VASP was used with revTPSS to calculate Fermi velocity and density of states near the Fermi level. The calculations cover 14 crystals that contain carbon. The table below gives the results. Before these calculations, the structures had been relaxed with PBE. The mean atomic mass is not a calculated result. It follows directly from the chemical formula.

| crystal | structure | mean Fermi velocity (×10⁵ m/s) | mean atomic mass (u) | DOS within 0.2 eV of the Fermi level (states/eV per atom) |
|---|---|---|---|---|
| VTlSnC | P3m1 | 2.5 | 96.5 | 0.6 |
| TaSiC2 | R3m | 3.7 | 58.3 | 0.4 |
| TaMoCN | P3m1 | 3.6 | 75.7 | 0.3 |
| WSiC2 | R3m | 3.4 | 59.0 | 0.4 |
| TiVSnC | P3m1 | 1.9 | 57.4 | 0.9 |
| Nb2C | CdI2 type | 3.0 | 65.9 | 0.4 |
| VSnBC | P3m1 | 2.5 | 48.1 | 0.5 |
| LuCoC2 | Amm2 | 2.5 | 64.5 | 0.4 |
| In2CO | R-3m | 4.9 | 64.4 | 0.2 |
| VInSnC | P3m1 | 3.0 | 74.1 | 0.7 |
| ZrHfCN | R3m | 8.5 | 73.9 | 0.2 |
| NbTlGeC | R3m | 5.8 | 95.5 | 0.4 |
| BaHfCCl | R3m | 5.1 | 90.8 | 0.4 |
| NbGaGeC | R3m | 6.3 | 61.8 | 0.4 |

The density of states near the Fermi level and the Fermi velocity mostly move in opposite directions. Where the density of states near the Fermi level is higher, the Fermi velocity is usually lower. Compare NbTlGeC with TaMoCN. The density of states near the Fermi level is 0.4 states/eV per atom for NbTlGeC and 0.3 states/eV per atom for TaMoCN, so it is higher for NbTlGeC. The Fermi velocity is 5.8 ×10⁵ m/s for NbTlGeC and 3.6 ×10⁵ m/s for TaMoCN, which is higher for NbTlGeC. The Fermi velocity is highest for ZrHfCN (8.5 ×10⁵ m/s) and lowest for TiVSnC (1.9 ×10⁵ m/s).